Computed volume per atom, bulk modulus, Poisson's ratio and transverse speed of sound of selected crystals that contain silicon

Listed here are 12 crystals that contain silicon with their volume per atom, bulk modulus, Poisson's ratio and transverse speed of sound. The values were calculated with SevenNet-0, using SevenNet 0.13.0.

| crystal | volume per atom (Å³) | bulk modulus (GPa) | Poisson's ratio | transverse speed of sound (km/s) |
|---|---|---|---|---|
| Ta3Co3SiGe2 (P-6) | 14.0 | 184.2 | 0.3943 | 1.9 |
| VMo3Si4Ge4 (Imm2) | 14.3 | 178.6 | 0.3576 | 2.8 |
| CoPt3Si4 (P2_1/m) | 14.5 | 168.2 | 0.4028 | 1.8 |
| Pd2Si (Pnma) | 14.6 | 167.5 | 0.4271 | 1.7 |
| MgSiO3 (Imm2) | 8.8 | 159.6 | 0.2760 | 4.7 |
| Zr3WSi2Ge2 (Pm) | 17.4 | 155.5 | 0.3921 | 2.1 |
| Ni2SiGe (P2_1/m) | 12.9 | 146.6 | 0.3918 | 2.2 |
| Ta2V2Si4As3P (I4mm) | 15.2 | 139.8 | 0.3665 | 2.3 |
| Pd4Si3Ge (P2_1/m) | 15.3 | 129.4 | 0.4048 | 1.8 |
| Si7Ge4Pb (Cm) | 23.2 | 62.1 | 0.3293 | 2.4 |
| K2SiSnCO7 (P2_1/m) | 16.2 | 44.8 | 0.3539 | 2.2 |
| SiGeO4 (I-4) | 16.1 | 24.4 | 0.1328 | 2.9 |

A larger volume per atom generally goes with a lower bulk modulus in this table, with some exceptions. Compared with MgSiO3, VMo3Si4Ge4 has the larger volume per atom (14.3 Å³ against 8.8 Å³) and yet the higher bulk modulus (178.6 GPa against 159.6 GPa).

Another exception concerns CoPt3Si4 and Ni2SiGe. Of the two, CoPt3Si4 has the larger volume per atom, 14.5 Å³ as opposed to 12.9 Å³, whereas its bulk modulus is higher: 168.2 GPa for CoPt3Si4 and 146.6 GPa for Ni2SiGe. A mean bulk modulus of 76.3 GPa is found for the 3 crystals that contain oxygen, and one of 148.0 GPa for the remainder. In this table the highest bulk modulus belongs to Ta3Co3SiGe2 (184.2 GPa) and the lowest to SiGeO4 (24.4 GPa).